Linear thermal expansion coefficient at 300 K and maximum zone-centre phonon frequency without LO shift of crystals of space group R-3m

Here are 11 crystals of space group R-3m. Their linear thermal expansion coefficient at 300 K and maximum zone-centre phonon frequency without LO shift were calculated with PBEsol in VASP.

\begin{tabular}{lrr}
\hline
crystal & linear thermal expansion at 300 K (×10⁻⁶/K) & max. phonon at Γ, no LO shift (cm⁻¹) \\
\hline
LuTlTe2 & 17.68 & 139.0 \\
LuTlSe2 & 17.27 & 165.2 \\
CaGe2 & 12.25 & 225.6 \\
MgCdSe2 & 17.99 & 249.0 \\
LuTlS2 & 16.89 & 277.1 \\
Al2SbP & 14.03 & 308.8 \\
Ca2BrN & 16.05 & 411.6 \\
LiGaO2 & 14.91 & 565.2 \\
GaInO2 & 9.31 & 615.9 \\
Sc2GaInN4 & 9.91 & 627.9 \\
Ni3O2 & 9.04 & 697.1 \\
\hline
\end{tabular}

Where the linear thermal expansion coefficient at 300 K is larger, the maximum zone-centre phonon frequency without LO shift is mostly lower. Ca2BrN breaks the pattern relative to CaGe2, with a larger linear thermal expansion coefficient at 300 K (16.05 ×10⁻⁶/K vs 12.25 ×10⁻⁶/K) but a higher maximum zone-centre phonon frequency without LO shift (411.6 cm⁻¹ vs 225.6 cm⁻¹). A further case is MgCdSe2, whose linear thermal expansion coefficient at 300 K of 17.99 ×10⁻⁶/K is larger than the 17.27 ×10⁻⁶/K of LuTlSe2, even though its maximum zone-centre phonon frequency without LO shift of 249.0 cm⁻¹ is higher than the 165.2 cm⁻¹ of LuTlSe2. MgCdSe2 has the largest linear thermal expansion coefficient at 300 K (17.99 ×10⁻⁶/K), Ni3O2 the smallest (9.04 ×10⁻⁶/K).